## Point defects in crystals that contain ruthenium: maximum atomic spin moment and distance to the site's neighbours

For 11 point defects in crystals that contain ruthenium, the maximum atomic spin moment and distance to the site's neighbours were calculated with r2SCAN in VASP 6.6.1, and the results are collected in the table.

| crystal | crystal structure | defect | max. spin moment of an atom (μB) | mean distance to neighbours (Å) |
|---|---|---|---|---|
| ScRu | CsCl type | Mn-doped, cell of 32 atoms | 3.51 | 2.6925 |
| RuGeS | Pmn2_1 | 25% Mn | 3.12 | 2.4448 |
| CaLa2RuO6 | R-3 | Ga-doped, cell of 40 atoms | 1.72 | 2.0072 |
| SrRuP2O8 | C2/m | 12.5% N | 0.66 | 1.6672 |
| AlRu | CsCl type | 25% Gd | 6.91 | 2.7623 |
| Y2CoRu3 | R-3m | 12.5% Hf | 1.55 | 3.0650 |
| SrRuO3 | I4/mcm | 4.17% N | 1.53 | 1.7818 |
| KRu2BiO6 | Imm2 | 16.7% N | 0.33 | 1.7814 |
| Sr2ZrRuO6 | I4/m | 16.7% N | 1.77 | 2.0280 |
| IrRu3 | P-3m1 | 12.5% Fe | 3.26 | 2.7018 |
| MnRu2Sb | Heusler | Cr-doped, cell of 32 atoms | 3.83 | 2.6502 |

The largest maximum atomic spin moment in the table belongs to AlRu with 25% Gd (6.91 μB), the smallest to KRu2BiO6 with 16.7% N (0.33 μB). There is a tendency for a larger maximum atomic spin moment to go with a larger distance to the site's neighbours.

One counterexample is Cr-doped MnRu2Sb, whose maximum atomic spin moment of 3.83 μB is larger than that of Y2CoRu3 with 12.5% Hf (1.55 μB), although its distance to the site's neighbours, 2.6502 Å, is smaller than the 3.0650 Å of Y2CoRu3 with 12.5% Hf. With 1.55 μB and 1.53 μB, Y2CoRu3 with 12.5% Hf and SrRuO3 with 4.17% N are nearly matched in maximum atomic spin moment. In distance to the site's neighbours, however, they differ clearly: 3.0650 Å for Y2CoRu3 with 12.5% Hf and 1.7818 Å for SrRuO3 with 4.17% N.